### Calculated effective electron mass, band gap and formation energy for crystals that contain aluminium

Using VASP 6.6.1 with optPBE-vdW, the effective electron mass, band gap and formation energy were calculated for 9 crystals that contain aluminium, and the results are collected in the table below.

| crystal | structure | electron mass (mₑ) | band gap (eV) | formation energy (eV/atom) |
|---|---|---|---|---|
| ZnAlPSe | R3m | 0.140 | 1.917 | −0.713 |
| Al3SbAsP | Cm | 0.354 | 1.060 | −0.473 |
| Al2Si2TeS | P2/m | 0.382 | 1.200 | −0.504 |
| Zn4AlGaAg2Se8 | Amm2 | 0.080 | 0.715 | −0.624 |
| NaAlTe2 | I-42d | 0.215 | 2.145 | −0.733 |
| Zn2AlAuTe4 | I-42m | 0.052 | 0.512 | −0.382 |
| Al5InAs6 | C222 | 0.087 | 1.274 | −0.496 |
| Zn2AlAgTe4 | I-42m | 0.083 | 0.876 | −0.416 |
| NaZn2AlTe4 | I-42m | 0.122 | 1.095 | −0.560 |

The band gap ranges from 0.512 eV for Zn2AlAuTe4 up to 2.145 eV for NaAlTe2. On the whole, the band gap tends to be smaller where the formation energy is higher. Al5InAs6 and Zn4AlGaAg2Se8 go against this tendency. Al5InAs6 has the higher formation energy of the two (−0.496 eV/atom against −0.624 eV/atom), but its band gap (1.274 eV) is larger than that of Zn4AlGaAg2Se8 (0.715 eV).